## Table of minimum direct gap, volume per atom and effective hole mass for crystals that contain lead

This table gives calculated values of the minimum direct gap, volume per atom and effective hole mass for 13 crystals that contain lead. All values come from PBE+D3 calculations run in CP2K.

```
crystal            structure  minimum direct gap (eV)  volume per atom (Å³)  hole mass (mₑ)
CsPbI3      cubic perovskite                      1.1                 51.24           0.094
TlPbI3      cubic perovskite                      1.2                 48.23           0.106
RbPbI2Br              P4/mmm                      1.1                 47.42           0.106
Cs2BaPbBr6            P4/mmm                      2.3                 45.95           0.299
CdPbTe2                 P3m1                      1.3                 40.54           0.395
Cs2BaPbCl6            P4/mmm                      2.7                 40.40           0.349
HgPbTe2                  R3m                      0.8                 38.52           0.356
ZnPbTe2                 P3m1                      1.3                 36.68           0.341
Zn5PbS6                 P3m1                      1.2                 21.52           0.563
PbO                     Pbcm                      2.1                 20.35           2.411
SnPbO2                  P4mm                      1.9                 19.77           2.037
BaSn2PbO6              I-42m                      1.2                 14.54           1.560
PbGeO3                   R32                      0.9                 13.60           0.744
```

The volume per atom ranges from 13.60 Å³ for PbGeO3 to 51.24 Å³ for CsPbI3. On the whole, the effective hole mass falls as the volume per atom rises: where the volume per atom is larger, the effective hole mass is mostly smaller. One exception is CdPbTe2, whose volume per atom of 40.54 Å³ is larger than the 36.68 Å³ of ZnPbTe2, whilst its effective hole mass, 0.395 mₑ, is larger than 0.341 mₑ. Among the crystals in the table, 4 contain oxygen. Their mean volume per atom is 17.07 Å³, compared with 41.17 Å³ for all others.